Calculated band gap, density and volume per atom of crystals of 5 elements

Calculations with r2SCAN in the unnamed code gave the band gap, density and volume per atom of the 10 crystals of 5 elements in this table. Unlike the other columns, the mean atomic mass comes from the formula, not from the calculations.

| crystal | structure | band gap (eV) | density (g/cm³) | mean atomic mass (u) | volume per atom (Å³) |
|---|---|---|---|---|---|
| Li2ZnSiSe2S2 | C2 | 2.7 | 3.310 | 41 | 20.659 |
| Al4Ga4SiGe3O20 | P1 | 4.0 | 4.251 | 30 | 11.630 |
| AlGa2In3As2P4 | Cm | 1.2 | 4.574 | 65 | 23.736 |
| MgZn4HgSe2S4 | Cm | 1.5 | 4.838 | 64 | 22.101 |
| Ba2Fe2Se2Cl2O | I4/mmm | 0.0 | 5.211 | 70 | 22.348 |
| CdAg2GeSe2S2 | Fmm2 | 0.5 | 5.242 | 78 | 24.663 |
| ZnAg2SnSe3S | Cm | 0.2 | 5.465 | 84 | 25.403 |
| ZrHf2Si4SnO16 | Immm | 2.8 | 6.401 | 39 | 10.110 |
| Ba3Sr2Ta2Nb2O15 | P3m1 | 3.7 | 6.803 | 57 | 13.983 |
| MgHf4ZnI2N6 | I4/mmm | 0.0 | 9.035 | 82 | 14.985 |

Crystals with a larger volume per atom mostly have a higher mean atomic mass. AlGa2In3As2P4 breaks this tendency: its volume per atom is larger than that of MgHf4ZnI2N6 (23.736 Å³ against 14.985 Å³), yet its mean atomic mass is lower (65 u against 82 u). The volume per atom ranges from 10.110 Å³ for ZrHf2Si4SnO16 to 25.403 Å³ for ZnAg2SnSe3S. For the 5 crystals that contain selenium, the mean volume per atom is 23.035 Å³. For the rest it is 14.889 Å³.